This table summarizes calculated values of ionisation energy, band gap and electron affinity for 6 films that contain niobium. Each value comes from PBE, as implemented in CP2K 2026.2. Structural relaxation had been carried out beforehand with PBEsol, and these structures were used without change.

| crystal | crystal structure | film | ionisation energy (eV) | band gap (eV) | electron affinity (eV) |
|---|---|---|---|---|---|
| NbSiC2(11-20) | P6_3mc | 6.4 Å | 4.1 | 0.511 | 3.615 |
| Nb2O5(010) | Pmmn | 19.3 Å | 5.9 | 1.066 | 4.827 |
| NbCuO3(11-20) | R-3c | 5.1 Å | 5.8 | 1.673 | 4.145 |
| NaNbO3(11-20) | R3c | 11.0 Å | 6.6 | 2.534 | 4.038 |
| NbAlO4(001) | C2/m | 6.2 Å | 6.9 | 3.731 | 3.162 |
| LiNbO3(0001) | R-3 | 14.2 Å | 6.9 | 3.985 | 2.924 |

Crystals with a higher ionisation energy tend to have a larger band gap as well. Among the departures from this tendency is Nb2O5(010). Its ionisation energy of 5.9 eV exceeds the 5.8 eV of NbCuO3(11-20), whereas its band gap (1.066 eV) is smaller than the 1.673 eV found for NbCuO3(11-20). In terms of band gap, the table spans from NbSiC2(11-20), at 0.511 eV, up to LiNbO3(0001), at 3.985 eV.